Computed change in volume per atom and distance to the site's neighbours for germanium-doped crystals

This table gives calculated change in volume per atom and distance to the site's neighbours for 6 germanium-doped crystals. The calculations used GFN1-xTB and were run in tblite.

| crystal | crystal structure | defect | change in volume (%) | mean distance to neighbours (Å) |
|---|---|---|---|---|
| Al2AsP | R3m | Ge-doped, +0.5% biaxial strain in the (0001) plane, cell of 28 atoms | 1.313 | 2.6007 |
| AlGa5As5P | Pm | Ge-doped, cell of 24 atoms | 0.636 | 2.5668 |
| Al5As3P2 | I-4m2 | Ge-doped, cell of 30 atoms | 1.183 | 2.6089 |
| Al2Ga3SbAs4 | R3m | Ge-doped, cell of 30 atoms | 0.507 | 2.5183 |
| GaAs | Cmc2_1 | Ge-doped, +1% biaxial strain in the (10-10) plane, cell of 32 atoms | 1.246 | 2.5903 |
| Ga6BiAs5 | Cm | Ge-doped, cell of 36 atoms | 0.667 | 2.4988 |

Among these crystals, Ge-doped Al5As3P2 shows the largest distance to the site's neighbours (2.6089 Å), while Ge-doped Ga6BiAs5 shows the smallest (2.4988 Å). There is a general tendency for the change in volume per atom to be larger when the distance to the site's neighbours is larger. Compared with Ge-doped Ga6BiAs5, Ge-doped AlGa5As5P has a larger distance to the site's neighbours (2.5668 Å versus 2.4988 Å) but a smaller change in volume per atom (0.636 % versus 0.667 %), contrary to the general pattern.